**Crystals of space group R3m: computed mean nearest-neighbour distances**

For 18 crystals of space group R3m, mean nearest-neighbour distances were calculated with rev-vdW-DF2 in VASP. The table sums up what came out. Mean atomic mass is listed for reference only. It comes from the formula, not from the calculations.

```
crystal       mean nearest-neighbour distance (Å)  mean atomic mass (u)
Pt8TeSe7                                    2.472                140.06
Ge2Bi4Te5Se3                                2.962                132.58
InSnSbTe4                                   3.049                123.67
InTlGeI3Cl3                                 2.718                 97.65
TaC                                         2.087                 96.48
ScAuIN                                      2.493                 95.71
GeSb2Te2S2                                  2.819                 90.78
Ta4TeS7                                     2.501                 89.65
SnPbCO                                      2.228                 88.48
NbVSe4                                      2.551                 76.62
InS                                         2.543                 73.44
MnNiSe2                                     2.363                 67.89
NbSiSnC                                     2.166                 62.93
TaSiC2                                      1.776                 58.26
AlSe                                        2.467                 52.98
AlGaAsN                                     2.050                 46.41
Si4Ge2SnC3                                  2.101                 41.23
Si2C3                                       1.742                 18.44
```

The mean nearest-neighbour distance is largest for InSnSbTe4, at 3.049 Å, and smallest for Si2C3, at 1.742 Å. Sorting by mean nearest-neighbour distance mostly sorts by mean atomic mass as well: crystals with a larger mean nearest-neighbour distance generally show a higher mean atomic mass. Compare GeSb2Te2S2 with Pt8TeSe7: GeSb2Te2S2 has the larger mean nearest-neighbour distance, 2.819 Å against 2.472 Å, and still its mean atomic mass is lower, 90.78 u against 140.06 u. Likewise, InS has a larger mean nearest-neighbour distance than TaC (2.543 Å against 2.087 Å), but a mean atomic mass that is lower (73.44 u against 96.48 u). For Pt8TeSe7 and AlSe the mean nearest-neighbour distance is almost equal (2.472 Å vs. 2.467 Å), whereas the mean atomic mass is clearly different (140.06 u vs. 52.98 u).